So far, 8 crystals with the wurtzite structure have been calculated with PBE+D3 in GPAW, and their lattice parameter a, density and minimum direct gap are listed in the table. Unlike the other columns, the mean atomic mass comes from the formula and not from the calculations.

```
crystal  a (Å)  mean atomic mass (u)  density (g/cm³)  minimum direct gap (eV)
BN       2.546                 12.41            3.486                      8.3
AlN      3.121                 20.49            3.222                      4.1
AlP      3.868                 28.98            2.335                      2.4
GaN      3.238                 41.87            5.805                      1.7
ZnSe     3.993                 72.18            5.291                      1.4
GaP      3.885                 50.35            3.995                      1.3
ZnTe     4.298                 96.49            5.661                      1.3
InP      4.168                 72.90            4.700                      0.6
```

For lattice parameter a, the range runs from 2.546 Å for BN up to 4.298 Å for ZnTe. Looking across the table, mean atomic mass and lattice parameter a tend to rise together, although the trend is not strict. For GaN and AlP, things go the other way: GaN leads in mean atomic mass with 41.87 u against 28.98 u, but its lattice parameter a is smaller, at 3.238 Å compared with 3.868 Å. With one element moving down its group, the lattice parameter a rises throughout: AlP 3.868 Å, GaP 3.885 Å, InP 4.168 Å. The 3 crystals that contain nitrogen have a mean lattice parameter a of 2.968 Å, and the others one of 4.042 Å.